Below are the maximum atomic spin moment and density of states near the Fermi level of 12 crystals that contain nickel. None of these numbers are measured. They come from PBEsol calculations done in GPAW 26.7.0.

| crystal | structure | max. spin moment of an atom (μB) | DOS within 0.2 eV of the Fermi level (states/eV per atom) |
|---|---|---|---|
| MnFe2Ni5 | Cmmm | 2.6 | 0.93 |
| Al3FeCo2Ni2 | I4mm | 2.7 | 0.55 |
| Fe2Ni4PdPt | Amm2 | 2.9 | 0.80 |
| FeNi | P4/nmm | 2.4 | 0.96 |
| MnCoNi6 | R-3m | 3.0 | 1.36 |
| MnFeCo2Ni4 | P-4m2 | 2.7 | 1.04 |
| NiAgIr6 | P-6m2 | 0.6 | 1.72 |
| CrFeNi2 | P4mm | 2.0 | 1.07 |
| FeCoNiPt | P4/mmm | 2.8 | 0.81 |
| FeCo4Ni3 | P-4m2 | 2.7 | 0.84 |
| AlNiBi2O6 | R3 | 0.8 | 0.33 |
| Fe2Ni | Cmcm | 2.4 | 0.91 |

Comparing the maximum atomic spin moment with the density of states near the Fermi level across the table, no obvious trend shows up. Of all the entries, NiAgIr6 comes out with the highest density of states near the Fermi level (1.72 states/eV per atom) and AlNiBi2O6 with the lowest (0.33 states/eV per atom).